We calculated the maximum zone-centre phonon frequency without LO shift, minimum optical phonon frequency and mean nearest-neighbour distance of 9 crystals that contain nickel at the PET-OMat-S level with UPET 0.3.1. The values are listed in the table below.

```
crystal        structure  max. phonon at Γ, no LO shift (cm⁻¹)  min. optical phonon at Γ (cm⁻¹)  mean nearest-neighbour distance (Å)
Ti2FeNiO6             R3                                   675                           155.70                                 1.92
NiCuRh2F12           P-1                                   611                            90.80                                 1.95
Nb3CoNi4Si4           Pm                                   439                           109.74                                 2.38
Ni2Ru2Si3Ge           Pm                                   412                           117.24                                 2.37
ZrNi2        cubic Laves                                   329                            91.69                                 2.60
Mn3Ni5             Im-3m                                   288                           -60.15                                 2.49
Fe2Ni             I4/mmm                                   278                           151.37                                 2.48
CdNiSe2              R3m                                   226                            45.06                                 2.43
NiCuAg4Sn2         P-4m2                                   169                            52.39                                 2.78
```

The mean nearest-neighbour distance and the maximum zone-centre phonon frequency without LO shift are inversely correlated in this set: a larger mean nearest-neighbour distance is mostly accompanied by a lower maximum zone-centre phonon frequency without LO shift. A comparison of ZrNi2 and CdNiSe2 runs against this tendency. ZrNi2 has the larger mean nearest-neighbour distance of the two (2.60 Å against 2.43 Å), while its maximum zone-centre phonon frequency without LO shift (329 cm⁻¹) is higher than that of CdNiSe2 (226 cm⁻¹).

Imaginary phonon frequencies are listed here as negative numbers. Their presence shows that the structure is not stable in the form considered.